For 9 crystals of four elements, the Young's modulus and refractive index were computed with r2SCAN, using the unnamed code. The results are given in the table.

| crystal | structure | Young's modulus (GPa) | long-wavelength refractive index |
|---|---|---|---|
| Sc4AlInN6 | C2/m | 357.81 | 2.9 |
| Ca2SiGeO6 | Fm-3m | 370.33 | 1.9 |
| BaSrTi2O6 | Fm-3m | 297.33 | 2.4 |
| Al2Ga3InN6 | P31m | 272.04 | 2.3 |
| BeCd2Se2S | I-4m2 | 61.98 | 2.4 |
| YSc2In2N5 | Imm2 | 291.42 | 2.9 |
| Y2Au2SO3 | Pm | 51.48 | 2.3 |
| Ba2TaAlO6 | Fm-3m | 263.12 | 2.1 |
| Sc3Ga2InN6 | Cm | 292.43 | 2.9 |

The Young's modulus is highest for Ca2SiGeO6 (370.33 GPa) and lowest for Y2Au2SO3 (51.48 GPa). We see no clear trend connecting the Young's modulus to the refractive index here.